For 14 crystals of three elements, formation energy and volume per atom were computed. The method was PBEsol, and the program was VASP. The table shows the results.

```
crystal  structure  formation energy (eV/atom)  volume per atom (Å³)
NiRhRu2       Pmmm                       0.117                12.716
Ag2AuSn      P-6m2                       0.063                18.780
InB2P3        Imm2                      −0.115                15.103
TlAgSe2        R3m                      −0.115                28.403
Ni6MoSn     P2_1/m                      −0.163                11.918
Cr2WB3        Amm2                      −0.502                 8.930
In8SeS7         Cm                      −0.523                23.433
CoNiSi2     Pmn2_1                      −0.625                11.588
SrCaBi      I4/mmm                      −0.728                34.894
TiCrN2         P-6                      −1.013                 9.224
Gd3InN       Pm-3m                      −1.063                22.318
KLiSe       P4/nmm                      −1.221                23.804
MgHF        P4/nmm                      −1.770                 9.512
ZrTi2N3      P-3m1                      −1.915                10.143
```

SrCaBi has the largest volume per atom in the table, 34.894 Å³. The smallest volume per atom belongs to Cr2WB3, with 8.930 Å³. Here the formation energy says little about the volume per atom. No clear trend is seen.